Below are elastic constant C44, shear modulus and minimum direct gap for 6 crystals of three elements, as obtained from calculations with PBEsol in Quantum ESPRESSO 7.5.

```json
[
  {"crystal": "GaBP2 (P-4m2)", "C44 (GPa)": 99.95, "shear modulus (GPa)": 83.6, "minimum direct gap (eV)": 0.62},
  {"crystal": "GaCuO2 (R-3m)", "C44 (GPa)": 30.60, "shear modulus (GPa)": 62.3, "minimum direct gap (eV)": 1.71},
  {"crystal": "Ca3GeSe4 (Pm-3m)", "C44 (GPa)": 24.07, "shear modulus (GPa)": 33.7, "minimum direct gap (eV)": 0.72},
  {"crystal": "NaYS2 (R-3m)", "C44 (GPa)": 26.70, "shear modulus (GPa)": 31.8, "minimum direct gap (eV)": 2.98},
  {"crystal": "NaO3F (P2_13)", "C44 (GPa)": 13.45, "shear modulus (GPa)": 9.7, "minimum direct gap (eV)": 2.79},
  {"crystal": "Na3LiCl4 (P-43m)", "C44 (GPa)": 5.75, "shear modulus (GPa)": 3.5, "minimum direct gap (eV)": 4.93}
]
```

Minimum direct gap and shear modulus tend to move in opposite directions here. Crystals with a larger minimum direct gap mostly show a lower shear modulus. Compared with Ca3GeSe4, GaCuO2 has a larger minimum direct gap (1.71 eV against 0.72 eV) but a higher shear modulus (62.3 GPa against 33.7 GPa), contrary to the tendency. Separating the 3 crystals that contain sodium from the others gives mean minimum direct gaps of 3.57 eV and 1.02 eV, respectively.